### Crystals that contain bismuth: calculated band gaps

The table below lists the band gaps of 16 crystals that contain bismuth, calculated at the HSE06@PBE level with GPAW. The geometries were taken from earlier relaxations performed with PBEsol. The column of mean atomic masses is derived from the formulas and is not a result of the calculations.

| crystal | structure | band gap (eV) | mean atomic mass (u) |
|---|---|---|---|
| BaCdBiF | P4/nmm | 0.7 | 119.43 |
| BaNaBi | P-62m | 1.0 | 123.10 |
| Bi2Se2O | P4/nmm | 1.0 | 118.38 |
| SrCdBiF | P4/nmm | 1.1 | 107.00 |
| Al3BiAs2 | I-4m2 | 1.3 | 73.30 |
| B6Bi | R-3m | 1.5 | 39.12 |
| KCaBi | P4/nmm | 1.5 | 96.05 |
| K4AgAuBiSb | Cm | 1.5 | 99.00 |
| LaBi3O8 | Cm | 1.7 | 74.49 |
| K2NbBiO6 | Fm-3m | 2.1 | 47.61 |
| KSrHfBiO6 | P4_2/mmc | 2.2 | 61.02 |
| GaBiO3 | cubic perovskite | 2.7 | 65.34 |
| Al2Ga5BiO12 | R3 | 3.3 | 40.18 |
| NaHf2BiO6 | I-42m | 3.7 | 68.49 |
| TaBi2SbO8 | Cm | 4.1 | 70.72 |
| KHf2BiO6 | Amm2 | 5.2 | 70.11 |

The band gap ranges from 0.7 eV for BaCdBiF to 5.2 eV for KHf2BiO6. A lower mean atomic mass is mostly found in crystals whose band gap is larger. For TaBi2SbO8 and B6Bi the tendency does not hold. With 4.1 eV, the band gap of TaBi2SbO8 is larger than the 1.5 eV of B6Bi, yet its mean atomic mass, 70.72 u, is higher than 39.12 u. A further exception concerns KHf2BiO6 and K2NbBiO6: although KHf2BiO6 has the larger band gap (5.2 eV against 2.1 eV), its mean atomic mass of 70.11 u is higher than the 47.61 u found for K2NbBiO6. The 3 crystals that contain hafnium have a mean band gap of 3.7 eV, while the remaining ones average 1.8 eV.